This table gives calculated values, not measured ones: the maximum atomic spin moment, ionisation energy and electron affinity of 6 films that contain manganese, obtained with PBE in SIESTA 5.4.2. The crystal structures come from a prior relaxation with PBEsol.

| crystal | crystal structure | film | max. spin moment of an atom (μB) | ionisation energy (eV) | electron affinity (eV) |
|---|---|---|---|---|---|
| CsKMnH6(110) | F-43m | 6.0 Å | 2.8 | 4.89 | 2.424 |
| MnCdTe2(11-20) | P3m1 | 4.5 Å | 4.7 | 4.96 | 3.996 |
| Mn3Cd2Te5(11-20) | R3m | 4.5 Å | 4.6 | 4.59 | 4.082 |
| MnZnTe2(11-20) | R3m | 8.7 Å | 4.6 | 4.67 | 4.275 |
| VMnSi2(100) | P2_1 | 4.6 Å | 0.0 | 4.40 | 4.368 |
| MnSbS2Br(010) | C2/m | 5.7 Å | 4.6 | 4.51 | 4.396 |

In general, the electron affinity falls as the ionisation energy rises, although not in every case. The tendency does not hold between MnCdTe2(11-20) and CsKMnH6(110): the ionisation energy is 4.96 eV for MnCdTe2(11-20) and 4.89 eV for CsKMnH6(110), but the electron affinity is 3.996 eV for MnCdTe2(11-20) and 2.424 eV for CsKMnH6(110), so MnCdTe2(11-20) has the larger electron affinity.